For each of the 8 crystals that contain magnesium below, the band gap and effective hole mass were calculated with PBEsol, using Quantum ESPRESSO. The crystal structures were relaxed beforehand with PBE.

```
crystal             band gap (eV)  hole mass (mₑ)
MgZnSeS (P3m1)               1.53             0.5
Mg3Cd3Se5S (P3m1)            0.99             0.4
MgZn3O4 (Cm)                 1.19             0.6
Mg2Cd2Te3Se (Pmm2)           1.07             0.3
MgZn5Cd2Te8 (P3m1)           0.79             0.2
MgCd3Se2S2 (P3m1)            0.85             0.3
MgZn5Cd2S8 (P3m1)            1.47             0.5
MgZnCd2Te3Se (Pm)            0.79             0.2
```

The 3 crystals that contain tellurium have a mean effective hole mass of 0.2 mₑ. For the remainder the mean is 0.5 mₑ. Crystals with a larger band gap generally have a larger effective hole mass as well, though not without exception. The tendency does not hold for MgZnSeS and MgZn3O4. Although MgZnSeS has a larger band gap (1.53 eV, against 1.19 eV for MgZn3O4), its effective hole mass of 0.5 mₑ is smaller than the 0.6 mₑ of MgZn3O4.